SevenNet calculations with SevenNet-0+D3(BJ) give the maximum zone-centre phonon frequency without LO shift and lattice parameter c listed here for 6 crystals of space group I-42m that contain oxygen. The atomic mass column is taken from the chemical formula alone.

| crystal | max. phonon at Γ, no LO shift (cm⁻¹) | mean atomic mass (u) | c (Å) |
|---|---|---|---|
| LuYAl2O6 | 798.18 | 41.4 | 7.41 |
| LaScAl2O6 | 763.40 | 33.4 | 7.49 |
| LaYAl2O6 | 757.89 | 37.8 | 7.57 |
| YScAl2O6 | 823.75 | 28.4 | 7.35 |
| LaAl2BiO6 | 744.39 | 49.8 | 7.61 |
| LaLuAl2O6 | 759.76 | 46.4 | 7.54 |

YScAl2O6 has the highest maximum zone-centre phonon frequency without LO shift in the table, 823.75 cm⁻¹, and LaAl2BiO6 the lowest, 744.39 cm⁻¹. The order by maximum zone-centre phonon frequency without LO shift is the exact reverse of the order by lattice parameter c, without exception. Mean maximum zone-centre phonon frequency without LO shift: 793.27 cm⁻¹ for the 3 crystals that contain yttrium, 755.85 cm⁻¹ for the rest.